Table: band gap and formation energy of crystals that contain sulfur

The table below lists the band gap and formation energy of 8 crystals that contain sulfur, all calculated with revPBE in SIESTA.

| crystal | structure | band gap (eV) | formation energy (eV/atom) |
|---|---|---|---|
| Hg5Te2Se2S | R3m | 0.00 | −0.35 |
| PtS2 | Pnnm | 0.00 | −0.10 |
| Cd3SiS | P3m1 | 0.00 | 0.09 |
| Cd5Te2Se2S | R3m | 0.19 | −0.52 |
| Zn2SeS | P-6m2 | 0.35 | −0.54 |
| Cd4TeSeS2 | Cm | 0.57 | −0.59 |
| Zn5Te2Se2S | R3m | 0.61 | −0.58 |
| Si3SnS8 | C2 | 2.14 | −0.52 |

In most cases, a crystal with a higher formation energy showed a smaller band gap. Si3SnS8 and Cd4TeSeS2 were one exception. Although Si3SnS8 had the higher formation energy (−0.52 eV/atom, against −0.59 eV/atom for Cd4TeSeS2), its band gap of 2.14 eV was larger than the 0.57 eV of Cd4TeSeS2. Down the group, step by step, the band gap went down without exception: Zn5Te2Se2S 0.61 eV, Cd5Te2Se2S 0.19 eV, Hg5Te2Se2S 0.00 eV.